Table of densities of states near the Fermi level for crystals that contain gallium

The table below lists the densities of states near the Fermi level of 11 crystals that contain gallium, calculated with optB88-vdW in SIESTA. The crystal structures were relaxed beforehand with r2SCAN. The mean atomic mass follows from the formula alone and is not computed.

```
crystal            DOS within 0.2 eV of the Fermi level (states/eV per atom)  mean atomic mass (u)
Al2Ga2PN3 (Cm)                                                         0.029                 33.30
Ga2Se3 (C2/m)                                                          0.112                 75.27
GaSnH5 (Immm)                                                          0.158                 27.64
LuGa5Co (P4/mmm)                                                       0.290                 83.22
TiGa5Cu2 (I4/mmm)                                                      0.327                 65.45
MgGaIn2 (I-4m2)                                                        0.378                 80.92
TiMn2Ga5 (I4/mmm)                                                      0.387                 63.29
GaHgSe2 (I4/mcm)                                                       0.414                107.06
Ga5GeSn2 (P3m1)                                                        0.440                 82.33
GaCuRe2 (P4/mmm)                                                       0.702                126.42
GaHgRe2 (P4/mmm)                                                       0.927                160.68
```

In general, the higher the mean atomic mass, the higher the density of states near the Fermi level, although the trend is not strict. The trend does not hold for every pair. LuGa5Co has the higher mean atomic mass (83.22 u against 63.29 u), yet its density of states near the Fermi level is lower than that of TiMn2Ga5 (0.290 states/eV per atom against 0.387 states/eV per atom). The density of states near the Fermi level ranges from 0.029 states/eV per atom for Al2Ga2PN3 to 0.927 states/eV per atom for GaHgRe2.